### Values of density of states near the Fermi level, orbital moment of the most magnetic element and maximum atomic spin moment for crystals that contain aluminium

Each row of the table is one of 6 crystals that contain aluminium. The columns hold density of states near the Fermi level, orbital moment of the most magnetic element and maximum atomic spin moment, and these were computed in the unnamed code with LDA.

| crystal | structure | DOS within 0.2 eV of the Fermi level (states/eV per atom) | orbital moment of the most magnetic element (μB) | max. spin moment of an atom (μB) |
|---|---|---|---|---|
| Al3Fe5 | Cmmm | 0.918 | 0.0237 | 1.94 |
| MnAlNiRh | Pmmm | 0.411 | 0.0184 | 3.37 |
| AlFe7 | I4/mmm | 1.016 | 0.0374 | 2.19 |
| AlFe3 | Fm-3m | 1.190 | 0.0378 | 2.18 |
| MnAlNiIr | Pmmm | 0.514 | 0.0337 | 3.27 |
| MnAlNiAu | Pmmm | 0.763 | 0.0221 | 2.90 |

For the orbital moment of the most magnetic element, the two ends of the range are AlFe3 and MnAlNiRh. AlFe3 sits at the top with 0.0378 μB, and MnAlNiRh sits at the bottom with 0.0184 μB. Sorting the rows by orbital moment of the most magnetic element reveals a pattern. Crystals whose orbital moment of the most magnetic element is higher tend to have a density of states near the Fermi level that is higher, though not in every case.

Not every pair fits. Compare MnAlNiIr (orbital moment of the most magnetic element 0.0337 μB, density of states near the Fermi level 0.514 states/eV per atom) with Al3Fe5 (orbital moment of the most magnetic element 0.0237 μB, density of states near the Fermi level 0.918 states/eV per atom). The orbital moment of the most magnetic element is higher for MnAlNiIr, and yet the density of states near the Fermi level is lower. It helps to look at a subset. Among the crystals, 3 contain nickel. Their mean orbital moment of the most magnetic element is 0.0247 μB, against 0.0330 μB for the remaining ones.